### Point defects in crystals that contain iron compared by distance to the site's neighbours, maximum atomic spin moment and density of states near the Fermi level

We calculated the distance to the site's neighbours, maximum atomic spin moment and density of states near the Fermi level for 10 point defects in crystals that contain iron with r2SCAN in VASP, and the results are listed below.

```
crystal	crystal structure	defect	mean distance to neighbours (Å)	max. spin moment of an atom (μB)	DOS within 0.4 eV of the Fermi level (states/eV per atom)
TiFe	CsCl type	25% Co	2.57	1.20	0.527
GaFe	CsCl type	Pb-doped, cell of 32 atoms	2.76	2.56	0.766
Fe	bcc	12.5% Pd	2.52	2.90	0.610
FeCo	CsCl type	Rh-doped, cell of 32 atoms	2.52	3.06	0.487
FeCo2Si	Heusler	Ru-doped, cell of 32 atoms	2.47	3.10	0.331
Fe6CoNi2Pd	P4mm	8.33% Ga	2.70	3.13	0.639
Fe3CoNiPt	P4mm	16.7% Al	2.62	3.21	0.619
MnFe2Ni9	Cmmm	11.1% Ag	2.60	3.81	0.596
FePd3	Cu3Au type	25% Mn	2.75	4.12	0.646
FeCo2O4	Imma	25% Mn	2.00	4.38	0.242
```

The density of states near the Fermi level runs from 0.242 states/eV per atom for FeCo2O4 with 25% Mn up to 0.766 states/eV per atom for Pb-doped GaFe. Crystals with a higher density of states near the Fermi level mostly have a larger distance to the site's neighbours as well.

Here is one case that does not fit: the density of states near the Fermi level is 0.610 states/eV per atom for Fe with 12.5% Pd and 0.527 states/eV per atom for TiFe with 25% Co, while the distance to the site's neighbours is 2.52 Å for Fe with 12.5% Pd and 2.57 Å for TiFe with 25% Co, so Fe with 12.5% Pd has the smaller distance to the site's neighbours of the two. The crystals that contain cobalt, 5 in all, have a mean density of states near the Fermi level of 0.464 states/eV per atom, while the other crystals have a mean of 0.629 states/eV per atom.